**Calculated bulk modulus and Poisson's ratio for crystals of space group Cmcm**

Calculations with SevenNet-l3i5 in SevenNet gave the bulk modulus and Poisson's ratio listed here. The table holds 13 crystals of space group Cmcm.

```
crystal,bulk modulus (GPa),Poisson's ratio
SrZnTeO,47,0.2929
ThCdSe3,66,0.3677
YAlGa,70,0.3584
YBiSeO2,78,0.3786
LaTiGe2,81,0.3531
CaIrS3,86,0.3480
InCuAu,97,0.4322
ThFeSe3,107,0.3564
MgHf2O5,149,0.3136
Hf2ZnO5,150,0.3406
YSc2In2N5,165,0.2607
Fe2Ni,191,0.4059
Ru2Re,368,0.3808
```

Poisson's ratio does not tell us much about bulk modulus here. There is no clear pattern. The bulk modulus ranges from 47 GPa for SrZnTeO to 368 GPa for Ru2Re. YBiSeO2 and Ru2Re have nearly the same Poisson's ratio: 0.3786 and 0.3808. Their bulk modulus differs clearly: 78 GPa against 368 GPa. Not all of these crystals need to exist in practice. Calculations like these do not settle that, and some are only on paper.